We calculated the substitution energy and change in volume per atom of 8 yttrium-doped crystals with r2SCAN+rVV10, using the unnamed plane-wave code, and the results are collected in the table.

| crystal | crystal structure | defect | substitution energy (eV) | change in volume (%) |
|---|---|---|---|---|
| SrTiO3 | cubic perovskite | Y-doped, cell of 40 atoms | 3.746 | 4.62 |
| MgVO2 | C2/m | Y-doped, cell of 32 atoms | 1.456 | 3.15 |
| ZrHf3S8 | P-3m1 | Y-doped, cell of 36 atoms | 0.624 | 0.30 |
| Hf2Ti5NbSi8 | Pmm2 | Y-doped, cell of 32 atoms | 0.095 | 1.83 |
| ScTaO4 | P2/c | Y-doped, cell of 24 atoms | -0.117 | 2.28 |
| SrC2 | I4/mmm | Y-doped, cell of 24 atoms | -0.269 | -4.76 |
| InSe | P-6m2 | Y-doped, cell of 32 atoms | -1.447 | 1.65 |
| SnS2 | P6_3mc | Y-doped, cell of 24 atoms | -2.527 | -0.48 |

If we compare the change in volume per atom with the substitution energy, we find that the two rise together for the most part. One exception is Y-doped ScTaO4 compared with Y-doped ZrHf3S8. Although the change in volume per atom of Y-doped ScTaO4 is larger, at 2.28 % against 0.30 %, its substitution energy of -0.117 eV is lower than the 0.624 eV of Y-doped ZrHf3S8.

We treat the defects as neutral, with energies for atoms exchanged with the pure elements.